# Table of shear modulus, Debye temperature and Poisson's ratio for crystals that contain aluminium

I calculated the shear modulus, Debye temperature and Poisson's ratio of 11 crystals that contain aluminium with SevenNet-0, using SevenNet, and collected the results in the following table.

| crystal | structure | shear modulus (GPa) | elastic Debye temperature (K) | Poisson's ratio |
|---|---|---|---|---|
| AlCuTe2 | P3m1 | 15.6 | 192.62 | 0.354 |
| Zn2AlCuTe4 | Aem2 | 16.5 | 192.84 | 0.343 |
| Al2SeS | Pmn2_1 | 11.2 | 228.95 | 0.247 |
| HfZn3AlGa2 | C2/m | 29.8 | 261.26 | 0.330 |
| Mn2Al2SiGe | P4mm | 22.6 | 292.21 | 0.410 |
| AlIn3P4 | P-43m | 28.5 | 298.99 | 0.297 |
| TaNb2Al7Cu2 | Cm | 38.4 | 338.41 | 0.378 |
| TaAlPb2O6 | Fm-3m | 81.3 | 417.74 | 0.299 |
| Al2PN | P3m1 | 34.8 | 482.06 | 0.329 |
| LuAlO3 | R3m | 81.8 | 495.92 | 0.306 |
| LuSc2AlO6 | R3 | 81.1 | 561.13 | 0.304 |

I found that a higher shear modulus usually went together with a higher Debye temperature. This did not hold for AlCuTe2 and Al2SeS. The shear modulus of AlCuTe2 was higher, 15.6 GPa against 11.2 GPa, yet its Debye temperature was lower, 192.62 K against 228.95 K. The 3 crystals that contain oxygen had a mean shear modulus of 81.4 GPa, while the mean for the remaining crystals was 24.7 GPa.